Table of band gaps: crystals that contain oxygen

This table holds calculated band gaps for 10 crystals that contain oxygen. The method is rSCAN, and the program is GPAW 26.7.0. All crystal structures had first been relaxed with PBEsol. Mean atomic mass comes from the formula, not from the calculations.

| crystal | mean atomic mass (u) | band gap (eV) |
|---|---|---|
| ScAlIn2O6 (R3) | 39.76 | 3.34 |
| LaLuO3 (P3m1) | 72.38 | 4.54 |
| Y2O3 (P-3m1) | 45.16 | 4.70 |
| BaSr3O4 (Pm-3m) | 58.02 | 2.84 |
| MgZnSn2O6 (R3) | 42.31 | 2.63 |
| Sr2HfTiO6 (I4/m) | 49.76 | 3.21 |
| AgAu3O2 (R-3m) | 121.80 | 1.08 |
| Sc2ZrPbO6 (I-42m) | 48.43 | 3.06 |
| HfTiSiGeO8 (I-4m2) | 37.92 | 1.58 |
| BaO (rock salt) | 76.66 | 2.22 |

Band gap and mean atomic mass are not clearly related in these data. The band gap is largest for Y2O3, at 4.70 eV, and smallest for AgAu3O2, at 1.08 eV.